# Minimum direct gap, electron affinity and ionisation energy for films that contain scandium

The table lists minimum direct gap, electron affinity and ionisation energy for 13 films that contain scandium, calculated with r2SCAN in the unnamed plane-wave code. All crystal structures had first been relaxed with PBEsol.

| crystal | crystal structure | film | minimum direct gap (eV) | electron affinity (eV) | ionisation energy (eV) |
|---|---|---|---|---|---|
| ScZnAlO4(11-20) | R3m | 8.0 Å | 3.8 | 2.44 | 6.099 |
| YScInN3(11-20) | P3m1 | 8.3 Å | 1.1 | 2.54 | 3.623 |
| Sc2Si2O7(110) | C2/m | 5.1 Å | 4.3 | 3.01 | 7.306 |
| Sc3InN4(11-20) | R-3m | 8.0 Å | 0.8 | 3.08 | 3.803 |
| ScAl2InN4(11-20) | P3m1 | 6.6 Å | 1.9 | 3.12 | 4.982 |
| ScZnInO4(11-20) | R3m | 6.8 Å | 2.4 | 3.32 | 5.673 |
| Y2Sc2Si3(11-20) | P-6m2 | 4.7 Å | 0.2 | 3.36 | 3.533 |
| ScGa2InO6(100) | – | 13 Å, Sc at the surface | 3.1 | 3.67 | 6.726 |
| Sc2GaInN4(010) | P2_1/m | 4.7 Å | 0.3 | 4.04 | 4.291 |
| ScInO3(11-20) | R3c | 10.8 Å | 2.6 | 4.25 | 6.853 |
| ScP(11-20) | P6_3/mmc | 3.7 Å | 1.3 | 4.27 | 5.506 |
| ScGe2SbTe5(010) | Cm | 8.9 Å | 0.5 | 4.42 | 4.737 |
| ScZn2Te3H(11-20) | P-6m2 | 5.8 Å | 1.0 | 4.49 | 5.386 |

As minimum direct gap rises, ionisation energy mostly rises too. YScInN3(11-20) and ScGe2SbTe5(010) break the pattern. The minimum direct gap of YScInN3(11-20) is larger (1.1 eV against 0.5 eV), but its ionisation energy is lower (3.623 eV against 4.737 eV). Mean ionisation energy: 6.531 eV for the 5 crystals that contain oxygen, 4.483 eV for the rest. Ionisation energy ranges from 3.533 eV for Y2Sc2Si3(11-20) to 7.306 eV for Sc2Si2O7(110).